## Fermi velocity, density of states near the Fermi level and volume per atom for crystals of two elements

This table holds calculated Fermi velocity, density of states near the Fermi level and volume per atom of 14 crystals of two elements. Method: MS-B86bl, program: VASP.

| crystal | structure | mean Fermi velocity (×10⁵ m/s) | DOS within 0.2 eV of the Fermi level (states/eV per atom) | volume per atom (Å³) |
|---|---|---|---|---|
| CuPd | CsCl type | 3.08 | 1.0 | 13.15 |
| Zr3Sn | I4/mmm | 3.28 | 1.0 | 22.45 |
| PtRu3 | Cu3Au type | 6.28 | 0.9 | 13.78 |
| NiAu | R-3m | 3.93 | 0.8 | 14.26 |
| MnCo | CsCl type | 3.72 | 0.7 | 11.44 |
| VCo | CsCl type | 3.04 | 0.6 | 12.07 |
| HfB | Cmcm | 4.41 | 0.5 | 12.85 |
| CdTe | rock salt | 5.60 | 0.5 | 28.01 |
| TiN | zinc blende | 5.56 | 0.4 | 12.19 |
| GaP | WC type | 10.97 | 0.4 | 17.36 |
| AgAu | R-3m | 13.46 | 0.3 | 17.07 |
| Zn2Sn | antifluorite | 11.48 | 0.3 | 21.57 |
| NbB | Cmcm | 6.00 | 0.2 | 11.38 |
| Zn2Ge | antifluorite | 10.56 | 0.2 | 17.88 |

Of all crystals here, AgAu has the highest Fermi velocity and VCo the lowest. Crystals with a higher density of states near the Fermi level mostly have a lower Fermi velocity. An exception: PtRu3 has a higher density of states near the Fermi level than HfB (0.9 states/eV per atom against 0.5 states/eV per atom), while its Fermi velocity is higher (6.28 ×10⁵ m/s against 4.41 ×10⁵ m/s). A further exception: GaP has a higher density of states near the Fermi level than NbB, 0.4 states/eV per atom against 0.2 states/eV per atom, but its Fermi velocity is higher, 10.97 ×10⁵ m/s against 6.00 ×10⁵ m/s.